**Computed density of states near the Fermi level and change in volume per atom of point defects in crystals that contain zirconium**

The table below lists the density of states near the Fermi level and change in volume per atom of 10 point defects in crystals that contain zirconium. All values were calculated with PBEsol in the unnamed plane-wave code.

```
crystal	crystal structure	defect	DOS within 0.4 eV of the Fermi level (states/eV per atom)	change in volume (%)
Zr2HfN3	P-3m1	Cl-doped, cell of 24 atoms	0.332	3.87
ZrHfN2	Pm	16.7% C	0.287	1.25
Zr2Hf2TiN5	R3m	Sn-doped, cell of 40 atoms	0.340	0.97
ZrTi2NbSi8	Cm	Ge-doped, cell of 48 atoms	0.341	0.38
Zr5HfN6	P2/m	O-doped, cell of 24 atoms	0.323	0.06
ZrN	Immm	6.25% Hf, +3% biaxial strain in the (110) plane	0.317	-0.05
Zr3AlIn2	P4/mmm	Zn-doped, cell of 24 atoms	0.696	-0.37
ZrHf3Ti2N6	C2/m	V-doped, cell of 24 atoms	0.370	-0.50
Zr5Ge3	P6_3/mcm	5% Ta	0.571	-0.85
ZrTiCoSi2	I-4m2	Nb-doped, cell of 25 atoms	0.889	-1.13
```

The density of states near the Fermi level and the change in volume per atom tend to run in opposite directions here. Where the density of states near the Fermi level is higher, the change in volume per atom is mostly smaller. One exception is Sn-doped Zr2Hf2TiN5. Its density of states near the Fermi level is higher than that of ZrN with 6.25% Hf (0.340 states/eV per atom against 0.317 states/eV per atom), yet its change in volume per atom is larger (0.97 % against -0.05 %).